Computed effective electron mass and band gap for a set of crystals of space group Cm

This memo collects calculated effective electron mass and band gap for 9 crystals of space group Cm. The calculations were run with LAK in VASP. All calculations used structures that had been relaxed beforehand with PBEsol. The mean atomic mass in the table is not a result of the calculations. It follows directly from the formula.

<table>
<tr><th>crystal</th><th>electron mass (mₑ)</th><th>mean atomic mass (u)</th><th>band gap (eV)</th></tr>
<tr><td>Y2HfGeO7</td><td>0.47</td><td>49</td><td>4.848</td></tr>
<tr><td>Lu2AlGaO6</td><td>0.39</td><td>54</td><td>4.536</td></tr>
<tr><td>In2SiGeO7</td><td>0.32</td><td>40</td><td>3.381</td></tr>
<tr><td>Mg4ZnCdO6</td><td>0.34</td><td>31</td><td>2.961</td></tr>
<tr><td>AlGaIn6N8</td><td>0.14</td><td>56</td><td>1.307</td></tr>
<tr><td>Cs4P3Cl3</td><td>2.87</td><td>73</td><td>0.795</td></tr>
<tr><td>K2Ge2I3Br3</td><td>0.10</td><td>84</td><td>0.586</td></tr>
<tr><td>Cs2Ge2I3Br3</td><td>0.09</td><td>103</td><td>0.523</td></tr>
<tr><td>Rb2Ge2I3Br3</td><td>0.08</td><td>94</td><td>0.457</td></tr>
</table>

In most cases, a larger band gap goes together with a larger effective electron mass. Comparing In2SiGeO7 with Cs4P3Cl3 shows an exception. The band gap of In2SiGeO7 is larger (3.381 eV against 0.795 eV), while its effective electron mass is smaller (0.32 mₑ against 2.87 mₑ). The series K2Ge2I3Br3 0.10 mₑ, Rb2Ge2I3Br3 0.08 mₑ, Cs2Ge2I3Br3 0.09 mₑ replaces one element by the next one down its group. The effective electron mass does not change in a single direction along it.